# Table of distance to the site's neighbours and change in volume per atom for bromine-doped crystals that contain selenium

Table 1 lists the distance to the site's neighbours and change in volume per atom of 8 bromine-doped crystals that contain selenium. I calculated all values with PET-MAD-S 1.6 in UPET 0.3.1.

| crystal | crystal structure | defect | mean distance to neighbours (Å) | change in volume (%) |
|---|---|---|---|---|
| Pb2SeS | P4/mmm | Br-doped, cell of 32 atoms | 3.263 | 2.46 |
| Ag2HgSiSe2S2 | C2 | Br-doped, cell of 32 atoms | 2.289 | 1.98 |
| Zn6SeS5 | P3m1 | Br-doped, cell of 36 atoms | 2.658 | 1.87 |
| TiSn3Se2S6 | Cm | Br-doped, cell of 24 atoms | 2.843 | 1.38 |
| Na2LiCuSe2 | P-6m2 | Br-doped, cell of 54 atoms | 2.798 | 1.27 |
| Cu3AsSe4 | I-42m | Br-doped, cell of 32 atoms | 2.632 | 1.02 |
| Zn3Hg3Se2S4 | P3m1 | Br-doped, cell of 36 atoms | 2.944 | 0.98 |
| OsSe2 | Pa-3 | Br-doped, cell of 24 atoms | 2.615 | 0.93 |

In this table I find no clear relation between the distance to the site's neighbours and the change in volume per atom. With distances to the site's neighbours of 2.658 Å and 2.632 Å, Br-doped Zn6SeS5 and Br-doped Cu3AsSe4 are almost alike in this respect. Their changes in volume per atom, however, are distinctly different: 1.87 % and 1.02 %.